## Computed change in volume per atom and density of states near the Fermi level of point defects in crystals that contain boron

PBEsol calculations in Quantum ESPRESSO gave the change in volume per atom and density of states near the Fermi level listed here for 13 point defects in crystals that contain boron.

| crystal | crystal structure | defect | change in volume (%) | DOS within 0.4 eV of the Fermi level (states/eV per atom) |
|---|---|---|---|---|
| AlMoB | Cmcm | Mn-doped, cell of 30 atoms | -1.184 | 0.310 |
| Ni2B | I4/mcm | Zn-doped, cell of 24 atoms | 1.264 | 0.539 |
| TiNbB4 | P6/mmm | Cl-doped, cell of 24 atoms | 6.777 | 0.316 |
| Co2B | I4/mcm | 6.25% Pd | 2.617 | 1.006 |
| YB2 | P6/mmm | Sc-doped, cell of 24 atoms | -1.996 | 0.337 |
| CrFeB4 | P-6m2 | Co-doped, cell of 24 atoms | 0.226 | 0.471 |
| ReB2 | P6_3/mmc | 12.5% Mo | 0.342 | 0.231 |
| TiB2 | P6/mmm | Sc-doped, cell of 24 atoms | 1.880 | 0.128 |
| YB6 | Pm-3m | Ca-doped, cell of 28 atoms | 0.717 | 0.108 |
| B7P3N4 | R3m | 25% C | 1.154 | 0.096 |
| MnB2 | P6/mmm | Cr-doped, cell of 24 atoms | 0.173 | 0.292 |
| TiB | Pnma | 25% Hf | 5.893 | 0.538 |
| AlBSbN | R3m | Ge-doped, cell of 28 atoms | 2.567 | 0.126 |

In change in volume per atom, the table spanned -1.996 % (Sc-doped YB2) to 6.777 % (Cl-doped TiNbB4). The data gave no sign of a clear link between density of states near the Fermi level and change in volume per atom. Averaged over the 3 crystals that contain titanium, the change in volume per atom was 4.850 %. For the rest it was 0.588 %. Although Mn-doped AlMoB and Cl-doped TiNbB4 were close in density of states near the Fermi level (0.310 states/eV per atom, 0.316 states/eV per atom), their change in volume per atom was not: -1.184 % for Mn-doped AlMoB, 6.777 % for Cl-doped TiNbB4.